Comparing volume per atom and formation energy across crystals that contain selenium

Here we look at 13 crystals that contain selenium. For each one the table gives volume per atom and formation energy, calculated with revTPSS using VASP 6.6.1.

```
crystal            volume per atom (Å³)  formation energy (eV/atom)
MgSe (wurtzite)                   26.57                       -1.32
K2CdSe2O6 (R-3m)                  16.56                       -1.26
TiSe2 (I4_1/amd)                  21.90                       -0.99
Pb2SeS (Cm)                       27.94                       -0.52
Cd2SeS (P4/mmm)                   21.62                       -0.50
Sn4Se3S (P4/mmm)                  26.09                       -0.48
CdSe (NiAs type)                  23.17                       -0.47
Cd3TeSeS (Imm2)                   29.82                       -0.47
Pb3Te2Se (I4/mmm)                 32.74                       -0.43
Zn4Te3Se (P-43m)                  26.76                       -0.41
BiSbSe3 (Cc)                      27.46                       -0.29
RuSe2 (rutile)                    20.08                       -0.10
WSe3 (P-1)                        22.84                       -0.02
```

Knowing the volume per atom of a crystal here tells us little about its formation energy. The two are not clearly related. For the volume per atom, the two ends of the range are Pb3Te2Se and K2CdSe2O6. Pb3Te2Se sits at the top with 32.74 Å³, and K2CdSe2O6 sits at the bottom with 16.56 Å³.